### Crystals of space group P3m1 that contain tellurium and their shear modulus, Poisson's ratio, longitudinal speed of sound and mean nearest-neighbour distance

The calculations used PBEsol in VASP and cover 9 crystals of space group P3m1 that contain tellurium. For each, the table gives the shear modulus, Poisson's ratio, longitudinal speed of sound and mean nearest-neighbour distance.

| crystal | shear modulus (GPa) | Poisson's ratio | longitudinal speed of sound (km/s) | mean nearest-neighbour distance (Å) |
|---|---|---|---|---|
| Zn6TeSe3S2 | 29 | 0.31 | 4.522 | 2.40 |
| Zn3CdTe2Se2 | 20 | 0.33 | 3.733 | 2.54 |
| MgBeHg2Te4 | 15 | 0.34 | 3.142 | 2.67 |
| Cd5HgTe6 | 14 | 0.35 | 3.115 | 2.81 |
| ZnCd2TeS2 | 17 | 0.36 | 3.876 | 2.51 |
| Mg2HgTe2S | 13 | 0.36 | 3.467 | 2.66 |
| MgCdTe2 | 12 | 0.36 | 3.386 | 2.80 |
| Cd2HgTe2S | 14 | 0.36 | 3.185 | 2.68 |
| CaMgTe2 | 5 | 0.43 | 3.226 | 2.85 |

- The shear modulus mostly decreases as the mean nearest-neighbour distance increases, so a larger mean nearest-neighbour distance usually means a lower shear modulus.
- A departure from this pattern appears for Cd5HgTe6 and Mg2HgTe2S. The mean nearest-neighbour distance is larger for Cd5HgTe6 (2.81 Å) than for Mg2HgTe2S (2.66 Å), yet the shear modulus is higher for Cd5HgTe6 (14 GPa) than for Mg2HgTe2S (13 GPa).
- The largest mean nearest-neighbour distance in the table belongs to CaMgTe2, at 2.85 Å, and the smallest mean nearest-neighbour distance to Zn6TeSe3S2, at 2.40 Å.